Below are the maximum gap near the Fermi level and maximum atomic spin moment for 10 point defects in crystals that contain nitrogen, calculated with HSE06 as implemented in the unnamed plane-wave code. The geometries used here come from an earlier relaxation with PBE.

```
crystal    crystal structure                                                                  defect  max. gap near the Fermi level (eV)  max. spin moment of an atom (μB)
Si2GeN4                I-42d                                            Si vacancy, cell of 27 atoms                                2.10                              0.52
Ge2SiN4                   Pm                                              In-doped, cell of 42 atoms                                3.09                              0.38
Al5GaN6                   Cm                                               C-doped, cell of 36 atoms                                3.00                              0.37
Sc3In2N5                C2/m                                              Pb-doped, cell of 30 atoms                                0.99                              0.16
Y3InN4                  R-3m  In vacancy, +1.2% biaxial strain in the (0001) plane, cell of 31 atoms                                1.52                              0.35
AlGa2B2N5               Imm2                                               C-doped, cell of 50 atoms                                2.11                              0.30
Ge3N4                  Fd-3m                                               C-doped, cell of 28 atoms                                1.52                              0.35
InAlN2                    Cm                                                                16.7% Cd                                1.00                              0.28
AlIn3P3N                Amm2                              In vacancy (next to 1 N), cell of 31 atoms                                0.22                              0.55
AlN              zinc blende                                              Cd-doped, cell of 54 atoms                                3.57                              0.15
```

There is no obvious connection between the maximum atomic spin moment and the maximum gap near the Fermi level across these crystals. The mean maximum gap near the Fermi level is 0.93 eV over the 4 crystals that contain indium and 2.56 eV over the others. The maximum gap near the Fermi level spans from 0.22 eV for the In vacancy in AlIn3P3N up to 3.57 eV for Cd-doped AlN.